# Table of niobium-doped crystals that contain oxygen with substitution energy, distance to the site's neighbours and change in volume per atom

This table holds substitution energy, distance to the site's neighbours and change in volume per atom of 9 niobium-doped crystals that contain oxygen. None of it is measured. I calculated everything with PET-OMat-S in UPET 0.3.1.

| crystal | crystal structure | defect | substitution energy (eV) | mean distance to neighbours (Å) | change in volume (%) |
|---|---|---|---|---|---|
| BaSnO3 | cubic perovskite | Nb-doped, cell of 35 atoms | −3.74 | 2.0319 | 0.13 |
| Sr2TiTaO6 | I4/m | Nb-doped, cell of 40 atoms | 0.80 | 2.0496 | 0.10 |
| MgTiTa2O8 | P2 | Nb-doped, cell of 24 atoms | 1.18 | 2.0245 | 0.24 |
| HfTi3O8 | Immm | Nb-doped, cell of 36 atoms | 1.34 | 2.0186 | 1.10 |
| ZrTi3O8 | Pm | Nb-doped, cell of 24 atoms | 1.77 | 1.9632 | 2.79 |
| Sr2ZrTiO6 | I4/m | Nb-doped, cell of 40 atoms | 2.18 | 2.0315 | −0.64 |
| Mg2TiSiO6 | R3 | Nb-doped, cell of 40 atoms | 2.22 | 2.0333 | 1.03 |
| Ba2ZrHfO6 | P4/mmm | Nb-doped, cell of 40 atoms | 2.90 | 2.0532 | −0.48 |
| ZrHf3O8 | Amm2 | Nb-doped, cell of 24 atoms | 3.87 | 2.0350 | −0.79 |

A larger change in volume per atom tends to go with a smaller distance to the site's neighbours, though not in every case. One exception: Nb-doped Sr2TiTaO6 has a larger change in volume per atom than Nb-doped Sr2ZrTiO6, 0.10 % against −0.64 %, but its distance to the site's neighbours is larger, 2.0496 Å against 2.0315 Å.

I see one more departure in Nb-doped Ba2ZrHfO6 and Nb-doped ZrHf3O8. Although Nb-doped Ba2ZrHfO6 has the larger change in volume per atom at −0.48 % (Nb-doped ZrHf3O8: −0.79 %), the distance to the site's neighbours of Nb-doped Ba2ZrHfO6 is larger, at 2.0532 Å compared with 2.0350 Å for Nb-doped ZrHf3O8. Crystals that contain titanium (6 of them) show a mean change in volume per atom of 0.77 %. The others show −0.38 %. The change in volume per atom is largest for Nb-doped ZrTi3O8, with 2.79 %, and smallest for Nb-doped ZrHf3O8, with −0.79 %.